Listed are 6 films that contain zinc together with their electron affinity, ionisation energy and band gap. The numbers come from calculations with rev-vdW-DF2, run in CP2K. The crystal structures were relaxed beforehand with PBEsol, a different method from the one used for the values here.

| crystal | crystal structure | film | electron affinity (eV) | ionisation energy (eV) | band gap (eV) |
|---|---|---|---|---|---|
| ZnSe(10-10) | wurtzite | 3.4 Å | 3.60 | 5.778 | 2.182 |
| ZnCd2SeS2(100) | I-4m2 | 4.1 Å | 3.80 | 5.733 | 1.929 |
| Zn3CdHgS5(11-20) | R3m | 7.8 Å | 4.26 | 5.951 | 1.692 |
| ZnSnSbAs(11-20) | R3m | 4.3 Å | 4.30 | 4.951 | 0.652 |
| Zn3Hg2S5(11-20) | R3m | 5.9 Å | 4.33 | 6.109 | 1.778 |
| ZnSb2O6(100) | P4_2/mnm | 4.7 Å | 6.54 | 8.117 | 1.575 |

Looking down the table, you will see that a smaller electron affinity mostly comes with a larger band gap, although not in every case. Compare Zn3Hg2S5(11-20) with Zn3CdHgS5(11-20). The band gap is 1.778 eV for Zn3Hg2S5(11-20) and 1.692 eV for Zn3CdHgS5(11-20), so Zn3Hg2S5(11-20) has the larger band gap. Even so, its electron affinity is larger: 4.33 eV against 4.26 eV. The band gap spans a range from 0.652 eV for ZnSnSbAs(11-20) up to 2.182 eV for ZnSe(10-10), which mark the smallest and largest values in the set.